## Values of distance to the site's neighbours, change in volume per atom and gap between filled and empty levels in arsenic-doped crystals

Below are 7 arsenic-doped crystals with their distance to the site's neighbours, change in volume per atom and gap between filled and empty levels, each calculated with r2SCAN using the unnamed plane-wave code.

\begin{tabular}{lrrrrr}
\hline
crystal & crystal structure & defect & mean distance to neighbours (Å) & change in volume (\%) & gap between filled and empty levels (eV) \\
\hline
Si7Ge & Pm & As-doped, cell of 32 atoms & 2.449 & 0.4 & 0.0 \\
TaNO & P2\_1/c & As-doped, cell of 24 atoms & 2.334 & 3.8 & 0.0 \\
GaSb & zinc blende & As-doped, cell of 32 atoms & 2.791 & 1.4 & 0.1 \\
Hg3S2Cl2 & I2\_13 & As-doped, cell of 28 atoms & 2.506 & 1.6 & 0.8 \\
GaP & wurtzite & As-doped, cell of 48 atoms & 2.508 & 0.9 & 0.9 \\
GaAlSb2 & I-42d & As-doped, cell of 32 atoms & 2.516 & -1.5 & 0.9 \\
CN & Pnnm & As-doped, cell of 32 atoms & 1.810 & 8.4 & 1.0 \\
\hline
\end{tabular}

The gap between filled and empty levels and the change in volume per atom show no clear relation in this table.